## Sheets that contain sulfur: mean nearest-neighbour distance, minimum direct gap and effective electron mass

Calculated values of mean nearest-neighbour distance, minimum direct gap and effective electron mass are given below for 6 sheets that contain sulfur. All were obtained with LAK using VASP.

\begin{tabular}{lrrr}
\hline
crystal & mean nearest-neighbour distance (Å) & minimum direct gap (eV) & electron mass (mₑ) \\
\hline
Sc2TeSeS & 2.681 & 1.8 & 1.068 \\
Bi2TeSeS & 2.944 & 1.6 & 0.129 \\
GeS2 & 2.247 & 2.3 & 0.306 \\
W3MoS8 & 2.417 & 1.8 & 0.346 \\
SrBiS2F & 2.576 & 1.4 & 0.136 \\
InGe2SbS5 & 2.690 & 1.2 & 0.682 \\
\hline
\end{tabular}

For these crystals, the minimum direct gap cannot be judged from the effective electron mass, as no clear trend is seen.